Listed are 8 point defects in crystals that contain oxygen with their maximum gap near the Fermi level and distance to the site's neighbours, as calculated by PBE in CP2K.

| crystal | crystal structure | defect | max. gap near the Fermi level (eV) | mean distance to neighbours (Å) |
|---|---|---|---|---|
| LaTa2AgO7 | I-4m2 | Nb-doped, cell of 44 atoms | 1.488 | 2.0263 |
| AlGaO3 | R32 | 16.7% F | 2.157 | 2.3139 |
| YTaO4 | P2_1 | La-doped, cell of 24 atoms | 3.045 | 2.4472 |
| Cd4SiSnO8 | F-43m | 12.5% Al | 0.242 | 2.0103 |
| VBi2AsO8 | I-4 | Cd-doped, cell of 24 atoms | 2.310 | 2.4642 |
| MgCd3O4 | P-43m | 8.33% Y | 0.437 | 2.1652 |
| InGaZnO4 | R3m | 25% Si | 1.010 | 1.7817 |
| WO3 | P4/nmm | 25% Ta | 1.126 | 1.9335 |

- On the whole, the distance to the site's neighbours is larger where the maximum gap near the Fermi level is larger, although the tendency is not strict.
- One departure from this is found for InGaZnO4 with 25% Si compared with Cd4SiSnO8 with 12.5% Al. The maximum gap near the Fermi level is larger for InGaZnO4 with 25% Si (1.010 eV against 0.242 eV), but the distance to the site's neighbours is smaller (1.7817 Å against 2.0103 Å).
- The tendency is also broken by WO3 with 25% Ta and MgCd3O4 with 8.33% Y: the maximum gap near the Fermi level is larger for WO3 with 25% Ta (1.126 eV) than for MgCd3O4 with 8.33% Y (0.437 eV), yet the distance to the site's neighbours of WO3 with 25% Ta, 1.9335 Å, is smaller than the 2.1652 Å found for MgCd3O4 with 8.33% Y.
- At the ends of the range of the maximum gap near the Fermi level stand La-doped YTaO4 (3.045 eV) and Cd4SiSnO8 with 12.5% Al (0.242 eV).